Listed below are 18 crystals that contain oxygen together with their minimum optical phonon frequency and mean nearest-neighbour distance, as calculated with SevenNet-0 using SevenNet.

```
crystal,min. optical phonon at Γ (cm⁻¹),mean nearest-neighbour distance (Å)
AlCuO2 (R3m),66.8,1.84
Zr2HfSiO8 (Cm),-345.9,1.94
InCuO2 (R-3m),109.8,1.94
Mg2Zn3Cd3O8 (P3m1),28.6,2.03
TaInO4 (P-4m2),-79.0,2.05
Na2TaNbO6 (R-3),-122.5,2.09
LaYZnO4 (I4mm),-135.6,2.09
LaGa2BiO6 (P4/mmm),-184.0,2.11
Ca2HfSnO6 (Amm2),-161.3,2.12
Y3GaO6 (R3),141.4,2.12
ZrNbPb2O6 (Pmm2),-75.8,2.12
Mg2ZnO3 (P-3m1),133.1,2.13
Na2O (Pn-3m),-95.2,2.16
Ce2ZrNiO6 (Fm-3m),-294.8,2.17
SrSn2PbO6 (P4/mmm),-92.2,2.23
Ce2YScO6 (P3m1),59.3,2.27
AgAuO (half-Heusler),-200.9,2.50
Sr2Ca2Bi2O (Imm2),36.4,2.83
```

With 2.83 Å, the mean nearest-neighbour distance of Sr2Ca2Bi2O is the largest in the table. That of AlCuO2, 1.84 Å, is the smallest. The minimum optical phonon frequency and the mean nearest-neighbour distance show no clear relation in this table.

Imaginary phonon frequencies are listed in the table as negative values. Any such entry indicates that the structure, as given, is not stable.